The table lists minimum direct gaps for 14 crystals of space group Pm, calculated with LDA in GPAW. The mean atomic mass is derived from the formula rather than computed.

```
crystal      minimum direct gap (eV)  mean atomic mass (u)
Si2GeN4                          3.9                 26.40
ScAl2GaN4                        3.5                 28.08
ZrSi5N8                          2.7                 24.55
SiGe5N8                          2.6                 35.95
Si5PbN8                          1.7                 32.83
Hf3GeSn4N8                       1.6                 74.69
Hf5GeN8                          1.4                 76.94
Al2Ga2AsP3                       1.3                 45.16
Ta2VSbO10                        1.3                 49.61
Al3InAs3P                        1.2                 56.44
HfSiC2                           0.6                 57.65
Al2In2SbAs3                      0.4                 78.77
Zn5CdHg2Se8                      0.3                 92.02
Si7Ge                            0.3                 33.65
```

In most cases, the mean atomic mass decreases as the minimum direct gap increases. The trend does not hold for Hf5GeN8 and Si7Ge. With 1.4 eV against 0.3 eV, the minimum direct gap of Hf5GeN8 is larger, while its mean atomic mass, 76.94 u against 33.65 u, is higher.

Calculations of this kind do not show whether all of these crystals can be made, and some exist only on paper.